Calculated static permittivity, refractive index, birefringence and minimum optical phonon frequency of crystals that contain lithium

For 16 crystals that contain lithium, the static permittivity, refractive index, birefringence and minimum optical phonon frequency come from calculations with PBEsol in the unnamed plane-wave code. The table collects them.

| crystal | structure | static relative permittivity | long-wavelength refractive index | birefringence, extraordinary less ordinary index | min. optical phonon at Γ (cm⁻¹) |
|---|---|---|---|---|---|
| LiPbBO4 | I-4 | 11.21 | 2.1 | 0.11 | 160.7 |
| Li2TaNbO6 | R3 | 40.84 | 2.3 | 0.00 | 143.2 |
| LiAsO3 | R-3 | 10.86 | 1.9 | -0.23 | 197.1 |
| LiGeBO4 | I-4 | 6.62 | 1.8 | 0.01 | 230.4 |
| Sr2Li2SeSF2 | P4mm | 10.71 | 2.0 | -0.12 | 88.7 |
| LiMg2GaS4 | I-42m | 7.20 | 2.1 | 0.03 | 114.4 |
| LiAgB2O4 | I-4 | 12.53 | 1.9 | 0.00 | 133.4 |
| LiGaSiSe4 | I-4 | 8.89 | 2.5 | 0.04 | 64.3 |
| LiNbO3 | R3c | 38.57 | 2.3 | -0.04 | 147.9 |
| Li2PtH6 | Fm-3m | 11.08 | 2.1 | 0.00 | 190.4 |
| Cs2LiLaCl6 | Fm-3m | 11.36 | 1.7 | 0.00 | 15.4 |
| Li2S | antifluorite | 7.46 | 2.0 | 0.00 | 334.8 |
| LiTaCu2S4 | P-42m | 5.63 | 2.2 | -0.45 | 89.0 |
| LiH2N | I-4 | 6.61 | 1.7 | 0.02 | 115.9 |
| Cs2LiYCl6 | Fm-3m | 10.09 | 1.8 | 0.00 | 42.7 |
| LiCSN | R3m | 4.05 | 1.6 | 0.34 | 98.8 |

Across these crystals, the minimum optical phonon frequency says little about the static permittivity. The highest minimum optical phonon frequency belongs to Li2S, at 334.8 cm⁻¹. The lowest belongs to Cs2LiLaCl6, at 15.4 cm⁻¹.